Crystals of space group P-62m, calculated bulk modulus, Young's modulus and formation energy

Values of bulk modulus, Young's modulus and formation energy are given for 11 crystals of space group P-62m. All were obtained from SevenNet-0 calculations performed with SevenNet.

| crystal | bulk modulus (GPa) | Young's modulus (GPa) | formation energy (eV/atom) |
|---|---|---|---|
| ZnCuSi | 113 | 23 | 0.0464 |
| ThCs2F6 | 40 | 42 | -3.5593 |
| ThRb2F6 | 41 | 45 | -3.5755 |
| ThK2F6 | 42 | 46 | -3.5984 |
| ThNa2F6 | 50 | 54 | -3.5340 |
| Zn2SnF6 | 67 | 55 | -2.1842 |
| Zr6TiTe2 | 86 | 71 | -0.4243 |
| Co2Rh3Ru7 | 219 | 130 | 0.1094 |
| ZrHfRe2Si2 | 199 | 141 | -0.7716 |
| Hf3Co3Si2Ge | 167 | 145 | -0.7633 |
| TaNb5C3N3 | 273 | 237 | -0.7287 |

TaNb5C3N3 has the highest Young's modulus in the table, 237 GPa. The lowest value, 23 GPa, belongs to ZnCuSi. The Young's modulus and the bulk modulus tend to increase together across the table. ThK2F6 departs from this tendency: its Young's modulus is higher than that of ZnCuSi (46 GPa against 23 GPa), yet its bulk modulus is lower (42 GPa against 113 GPa). The 5 crystals that contain fluorine have a mean Young's modulus of 48 GPa, the others a mean of 124 GPa.